### Table of longitudinal speed of sound and shear modulus for crystals that contain manganese

The table lists the longitudinal speed of sound and shear modulus of 8 crystals that contain manganese, calculated with rigid-ion Morse in LAMMPS. The column of mean atomic mass is derived from the chemical formula alone.

\begin{tabular}{lrrr}
\hline
crystal & longitudinal speed of sound (km/s) & mean atomic mass (u) & shear modulus (GPa) \\
\hline
MnZn3O4 (Pm-3m) & 6.631 & 39.4 & 100.4 \\
Mn2NiO3 (P-3m1) & 6.710 & 36.1 & 86.4 \\
TiMnNiO4 (Imma) & 7.166 & 32.2 & 71.8 \\
Ti2MnZnO6 (R3) & 7.151 & 31.2 & 70.5 \\
BaMgMnO3 (Imm2) & 5.474 & 44.1 & 45.6 \\
MnZn5O6 (Cm) & 5.745 & 39.8 & 34.2 \\
MnZnO2 (P3m1) & 5.452 & 38.1 & 27.0 \\
Sr2MnO3 (C2/c) & 4.457 & 46.4 & 24.3 \\
\hline
\end{tabular}

The highest shear modulus in the table is found for MnZn3O4 (100.4 GPa), the lowest for Sr2MnO3 (24.3 GPa). A general tendency is seen: as the longitudinal speed of sound becomes higher, the shear modulus mostly becomes higher too. An exception is seen for TiMnNiO4 and MnZn3O4: TiMnNiO4 has the higher longitudinal speed of sound of the two (7.166 km/s against 6.631 km/s), yet its shear modulus is lower (71.8 GPa against 100.4 GPa).